Listed here are 8 crystals of two elements together with their elastic constant C11, minimum optical phonon frequency, elastic constant C12 and elastic constant C44, which were computed with PET-OMat-S using UPET.

```
crystal  structure  C11 (GPa)  min. optical phonon at Γ (cm⁻¹)  C12 (GPa)  C44 (GPa)
ThGa12       Fm-3m         43                           −80.07      52.67         23
BaSn2        P-3m1         59                            84.77      23.47         24
Si3Sn5         R3m         87                            34.78      26.15         26
Pd3P           I-4        147                            45.33     194.20         27
Ga3Mo2        P4/m        189                           104.84     136.36         76
Ta7Ni6        R-3m        328                            69.33     141.65         78
Si5C3        P-43m        283                           260.88      96.52        149
WSi2        I4/mmm        375                           255.17     153.33        168
```

There is a general tendency for the elastic constant C44 to be higher in crystals whose minimum optical phonon frequency is higher. The tendency does not hold for every pair. BaSn2 has the higher minimum optical phonon frequency (84.77 cm⁻¹ against 45.33 cm⁻¹ for Pd3P), yet its elastic constant C44 of 24 GPa is lower than that of Pd3P, at 27 GPa. Among the entries, Si5C3 has the highest minimum optical phonon frequency at 260.88 cm⁻¹, while ThGa12 has the lowest, at −80.07 cm⁻¹.

In the phonon table, negative frequencies stand for imaginary modes, and their presence means that the structure is not stable in the form given here.